## Computed maximum shift of a host atom and gap between filled and empty levels for point defects in crystals that contain titanium

Listed here are the maximum shift of a host atom and gap between filled and empty levels of 8 point defects in crystals that contain titanium. Each value was computed with PBE in VASP.

<table>
<tr><th>crystal</th><th>crystal structure</th><th>defect</th><th>max. shift of a host atom (Å)</th><th>gap between filled and empty levels (eV)</th></tr>
<tr><td>TiSiC2</td><td>P6_3mc</td><td>H interstitial, cell of 33 atoms</td><td>0.8</td><td>0.000</td></tr>
<tr><td>TiSnPb2O6</td><td>Pmm2</td><td>Sn-on-Pb antisite, cell of 30 atoms</td><td>0.2</td><td>1.711</td></tr>
<tr><td>HfTiO4</td><td>I-4m2</td><td>H interstitial, cell of 31 atoms</td><td>0.1</td><td>0.856</td></tr>
<tr><td>Ba2ZrTiO6</td><td>P4mm</td><td>H interstitial, cell of 31 atoms</td><td>0.4</td><td>0.000</td></tr>
<tr><td>TiMnO3</td><td>R3c</td><td>Mn-on-Ti antisite, cell of 40 atoms</td><td>0.1</td><td>0.342</td></tr>
<tr><td>Hf3TiSe8</td><td>–</td><td>Se-on-Hf antisite, sheet, cell of 36 atoms</td><td>0.1</td><td>0.375</td></tr>
<tr><td>TiO2</td><td>Pbcn</td><td>H interstitial, cell of 25 atoms</td><td>0.3</td><td>0.000</td></tr>
<tr><td>HfTiSi2C4</td><td>P3m1</td><td>C interstitial, cell of 33 atoms</td><td>1.2</td><td>0.000</td></tr>
</table>

In general, the larger the gap between filled and empty levels, the smaller the maximum shift of a host atom. Not every pair fits. For the Sn-on-Pb antisite in TiSnPb2O6 the gap between filled and empty levels is 1.711 eV, for the Mn-on-Ti antisite in TiMnO3 it is 0.342 eV, so the Sn-on-Pb antisite in TiSnPb2O6 has the larger gap between filled and empty levels. Its maximum shift of a host atom, 0.2 Å, is still larger than that of the Mn-on-Ti antisite in TiMnO3, 0.1 Å.